## Crystals that contain rhodium and their minimum optical phonon frequency, elastic constant C13 and elastic constant C33

Here we have 8 crystals that contain rhodium, and for each one the table lists the minimum optical phonon frequency, elastic constant C13 and elastic constant C33, which we calculated with PET-OMat-S in UPET.

```json
[
  {"crystal": "Pt2RhIr (P3m1)", "min. optical phonon at Γ (cm⁻¹)": 49.08, "C13 (GPa)": 179, "C33 (GPa)": 386},
  {"crystal": "Al6Co2RhIr3 (P-3m1)", "min. optical phonon at Γ (cm⁻¹)": 79.94, "C13 (GPa)": 122, "C33 (GPa)": 361},
  {"crystal": "TaAl2Rh (P4/mmm)", "min. optical phonon at Γ (cm⁻¹)": 82.13, "C13 (GPa)": 122, "C33 (GPa)": 238},
  {"crystal": "Cu2AgRh (P3m1)", "min. optical phonon at Γ (cm⁻¹)": 62.34, "C13 (GPa)": 91, "C33 (GPa)": 230},
  {"crystal": "Li2ScTiRh4 (R-3m)", "min. optical phonon at Γ (cm⁻¹)": 99.38, "C13 (GPa)": 96, "C33 (GPa)": 206},
  {"crystal": "Ni2Cu2Rh (I4/mmm)", "min. optical phonon at Γ (cm⁻¹)": 99.67, "C13 (GPa)": 160, "C33 (GPa)": 202},
  {"crystal": "CoRhBiAs (P3m1)", "min. optical phonon at Γ (cm⁻¹)": 100.88, "C13 (GPa)": 106, "C33 (GPa)": 162},
  {"crystal": "FeRhBiAs (P3m1)", "min. optical phonon at Γ (cm⁻¹)": 104.12, "C13 (GPa)": 63, "C33 (GPa)": 127}
]
```

The minimum optical phonon frequency spans from 49.08 cm⁻¹ for Pt2RhIr up to 104.12 cm⁻¹ for FeRhBiAs. Now compare elastic constant C33 with minimum optical phonon frequency: crystals with a higher elastic constant C33 mostly have a lower minimum optical phonon frequency. Not every crystal fits, though. Al6Co2RhIr3 has an elastic constant C33 of 361 GPa against 230 GPa for Cu2AgRh, but its minimum optical phonon frequency, at 79.94 cm⁻¹, is higher than the 62.34 cm⁻¹ of Cu2AgRh.